Arsenic-doped crystals and their substitution energy and maximum atomic spin moment

For each of 7 arsenic-doped crystals, the substitution energy and maximum atomic spin moment were calculated using r2SCAN as implemented in the unnamed code, and the results are collected in the following table.

| crystal | crystal structure | defect | substitution energy (eV) | max. spin moment of an atom (μB) |
|---|---|---|---|---|
| AlCuO2 | P6_3/mmc | As-doped, cell of 32 atoms | 7.9 | 0.205 |
| Mg2GaCuSe4 | I-42m | As-doped, cell of 40 atoms | 2.1 | 0.251 |
| Ga2S3 | P6_1 | As-doped, cell of 30 atoms | 1.9 | 0.349 |
| Ca2SnO4 | Pbam | As-doped, cell of 28 atoms | 6.6 | 0.484 |
| Co | hcp | As-doped, cell of 36 atoms | 0.1 | 1.862 |
| FeGe2 | I4/mcm | As-doped, cell of 24 atoms | 0.0 | 2.103 |
| MnCo2Si | Heusler | As-doped, cell of 32 atoms | 1.1 | 3.224 |

As-doped MnCo2Si shows the largest maximum atomic spin moment of all entries, 3.224 μB. At the other end of the range lies As-doped AlCuO2, with 0.205 μB. In most cases, a crystal whose substitution energy is higher has a maximum atomic spin moment that is smaller. As-doped Ca2SnO4 and As-doped Mg2GaCuSe4 provide a counterexample. The substitution energy of As-doped Ca2SnO4 is higher (6.6 eV against 2.1 eV), but the maximum atomic spin moment of As-doped Ca2SnO4 is larger (0.484 μB against 0.251 μB). In all cases the defects carry no charge, and the energies assume that atoms are exchanged with the pure elements.